I ran r2SCAN calculations in VASP for 6 crystals that contain silicon, and the table collects the resulting basal-plane phonon-limited hole mobility at 300 K, band gap and volume per atom. Mobilities combine HSE06 bands (VASP) with GGA electron–phonon couplings (Quantum ESPRESSO). The mean atomic mass in the table follows from the formula alone, not from any calculation.

| crystal | structure | basal-plane phonon-limited hole mobility at 300 K (cm²/(V s)) | band gap (eV) | mean atomic mass (u) | volume per atom (Å³) |
|---|---|---|---|---|---|
| SiGe5 | P3m1 | 2258.8 | 0.635 | 65.2 | 22.31 |
| Si5Sn | I-4m2 | 4328.6 | 0.462 | 43.2 | 22.25 |
| Si5Ge | I-4m2 | 970.0 | 0.743 | 35.5 | 20.53 |
| InSiCN | P3m1 | 57.2 | 1.930 | 42.2 | 12.61 |
| GaSiCN | P3m1 | 101.3 | 3.323 | 31.0 | 10.78 |
| AlSiCN | P3m1 | 109.9 | 3.880 | 20.3 | 10.37 |

Crystals with a larger band gap mostly turn out to have a lower basal-plane phonon-limited hole mobility at 300 K. The tendency does not hold for AlSiCN compared with InSiCN. Although the band gap of AlSiCN is larger (3.880 eV against 1.930 eV), its basal-plane phonon-limited hole mobility at 300 K, 109.9 cm²/(V s), is higher than the 57.2 cm²/(V s) of InSiCN. The highest basal-plane phonon-limited hole mobility at 300 K in the table belongs to Si5Sn, at 4328.6 cm²/(V s), and the lowest to InSiCN, at 57.2 cm²/(V s).